Computed values of effective hole mass and electron affinity, sheets that contain thallium

For 6 sheets that contain thallium, we calculated the effective hole mass and electron affinity with rev-vdW-DF2, using VASP 6.6.1. The results are collected in the following table.

```
crystal	form	hole mass (mₑ)	electron affinity (eV)
TlF	single layer	1.05	2.3
TlGeF3	2 layers	1.10	2.6
Tl4O3	2 layers	0.74	3.8
Al2InTlBr8	single layer	0.66	3.9
Tl2O	single layer	0.23	4.0
AlTlBr4	2 layers	0.72	4.1
```

Looking at the effective hole mass column, the values range from 0.23 mₑ for Tl2O up to 1.10 mₑ for TlGeF3. In most cases, the crystal with the larger electron affinity has the smaller effective hole mass. This does not hold for TlGeF3 and TlF. The electron affinity of TlGeF3 is larger (2.6 eV against 2.3 eV), but its effective hole mass of 1.10 mₑ is larger than the 1.05 mₑ of TlF.